Calculations with PBE in GPAW supply the band gaps of 9 crystals of space group P2_1/c, and these values make up the table below. It should be mentioned that the crystal structures had been relaxed with PBEsol before these values were calculated. Unlike the other columns, the mean atomic mass is not calculated but obtained from the formula of each crystal.

| crystal | band gap (eV) | mean atomic mass (u) |
|---|---|---|
| CsHSO4 | 5.793 | 32.85 |
| KHSO4 | 5.747 | 19.45 |
| CsInTe3 | 1.076 | 126.11 |
| ZnGeN2 | 1.697 | 41.51 |
| RbHSO4 | 5.747 | 26.08 |
| Ba2TaBiO6 | 0.000 | 76.06 |
| WO3 | 1.393 | 57.96 |
| NbAlO4 | 1.687 | 30.65 |
| YNbO4 | 2.227 | 40.97 |

A general tendency may be observed here: the higher the mean atomic mass, the smaller, as a rule, the band gap. Consider, as a counterexample, YNbO4 and NbAlO4. The mean atomic mass is 40.97 u for YNbO4 and 30.65 u for NbAlO4, whereas the band gap is 2.227 eV and 1.687 eV, so the band gap of YNbO4 is larger despite its higher mean atomic mass. If we separate the 3 crystals that contain sulfur from the rest, we find a mean band gap of 5.762 eV for them and of 1.347 eV for the others. The band gap is largest for CsHSO4, which reaches 5.793 eV, and smallest for Ba2TaBiO6, which has 0.000 eV. Measured band gaps are usually larger than those calculated with PBE. Calculations of this kind leave open whether every one of these crystals can be made, and some of them exist only on paper.